The table lists change in volume per atom and distance to the site's neighbours for 18 point defects in crystals that contain gold. All values were calculated with PBEsol in GPAW.

| crystal | crystal structure | defect | change in volume (%) | mean distance to neighbours (Å) |
|---|---|---|---|---|
| CuAuO | Cmme | Co-doped, cell of 24 atoms | -0.824 | 1.8124 |
| NaAuTe | P6_3/mmc | Sb-doped, cell of 24 atoms | 0.708 | 2.6115 |
| Cu5AuSn2 | Amm2 | 12.5% As | -0.882 | 2.7602 |
| ScAuSn | half-Heusler | As-doped, cell of 24 atoms | -0.739 | 2.7753 |
| AuPt7 | Fm-3m | 14.3% Pd | -0.462 | 2.7827 |
| CuAu2Sn3 | P-3m1 | 25% Ag | -0.161 | 2.7914 |
| Li2GaAu | F-43m | 12.5% Pb | 2.811 | 2.8275 |
| Be4CdAu3 | R3 | 25% Zn | 6.806 | 2.8309 |
| Ti3Au | Pm-3n | Ag-doped, cell of 32 atoms | 0.156 | 2.8326 |
| Li2Ag3Au3 | P-6m2 | 25% Ga | 0.629 | 2.8422 |
| Cu3Au3Sn2 | Amm2 | 16.7% Zn | -0.145 | 2.8559 |
| TiAu4 | I4/m | 25% V | -0.185 | 2.8566 |
| CuAuSn2 | P-3m1 | 25% Hg | 2.214 | 2.8609 |
| Au | fcc | Ag-doped, cell of 27 atoms | -0.154 | 2.8910 |
| KIn6Au4 | P-6m2 | 8.33% Cd | -0.356 | 2.8920 |
| Au2PbP2 | Cmcm | Bi-doped, cell of 30 atoms | 0.139 | 3.1832 |
| BaAuAs | P6_3/mmc | Y-doped, cell of 24 atoms | -3.123 | 3.3198 |
| RbAu | CsCl type | 6.25% Pt | -1.146 | 3.4110 |

Compare distance to the site's neighbours with change in volume per atom. No clear pattern emerges in this table. By distance to the site's neighbours, Be4CdAu3 with 25% Zn and Ag-doped Ti3Au are almost equal (2.8309 Å and 2.8326 Å). By change in volume per atom, they are not: 6.806 % against 0.156 %.